For 11 crystals of three elements, the table reports density and formation energy as obtained from calculations with PBEsol. These calculations were carried out in the unnamed plane-wave code. The column of mean atomic masses is derived from the formulas, not from the calculations.

\begin{tabular}{lrrrr}
\hline
crystal & structure & mean atomic mass (u) & density (g/cm³) & formation energy (eV/atom) \\
\hline
Mg2Be9Ga & P-62m & 16.6 & 2.49 & 0.3516 \\
KNbO3 & R3m & 36.0 & 4.65 & -2.6009 \\
Sc3TiN4 & Pm-3m & 29.8 & 4.68 & -2.0268 \\
ScInSe2 & R3m & 79.4 & 5.44 & -1.1745 \\
GaIn3P4 & Pm-3m & 67.3 & 5.74 & -0.0097 \\
LiAg2Sn & P4\_2/mmc & 85.3 & 7.97 & -0.1608 \\
RbWO3 & cubic perovskite & 63.5 & 8.51 & -2.1357 \\
AlCuPd2 & Pmmm & 75.8 & 9.34 & -0.5776 \\
Cr5Ni4Pt & P4/mmm & 69.0 & 10.15 & 0.0570 \\
PdPtSi & Pm & 109.9 & 12.90 & -0.7464 \\
HfTa5C6 & P-3m1 & 96.3 & 14.37 & -0.7521 \\
\hline
\end{tabular}

The density and the formation energy do not appear to be related in any clear way in these data. Of the crystals listed, Mg2Be9Ga has the highest formation energy, at 0.3516 eV/atom. The lowest formation energy belongs to KNbO3, at -2.6009 eV/atom.